Calculated density and band gap of crystals of space group Cm

This entry covers 15 crystals of space group Cm. Their density and band gap were calculated with PBEsol, using the unnamed plane-wave code.

```
crystal        density (g/cm³)  band gap (eV)
AlInBSb3                   5.4            0.0
AlGa2In3Sb6                5.4            0.0
Hf3Ta5C5                  14.2            0.0
TaNb5C3N3                  9.3            0.0
HfTi2O5                    6.4            0.0
TiRuW2O8                   7.9            0.0
CuAgSi4P6                  3.5            0.0
Li4Co3OF8                  4.2            0.2
Ge3Sn3Te3Se2S              6.1            0.2
AlGaSbAs                   4.7            0.3
Al2B4Sb2As3P               4.7            0.4
AlGa3In2P6                 4.1            0.5
AlGa4InAs2P4               4.4            1.2
Al3Ga2InAs3P3              4.1            1.3
CuAg2Se2C3SN3              3.5            1.8
```

Split the table into the 3 crystals that contain carbon and the rest. The mean density is 9.0 g/cm³ for the first group and 5.1 g/cm³ for the second. A higher density usually goes with a smaller band gap here. This is a tendency, not a strict rule. AlGaSbAs and CuAgSi4P6 do not fit the tendency. The density is 4.7 g/cm³ for AlGaSbAs and 3.5 g/cm³ for CuAgSi4P6. The band gap is 0.3 eV for AlGaSbAs and 0.0 eV for CuAgSi4P6, so the band gap of AlGaSbAs is larger.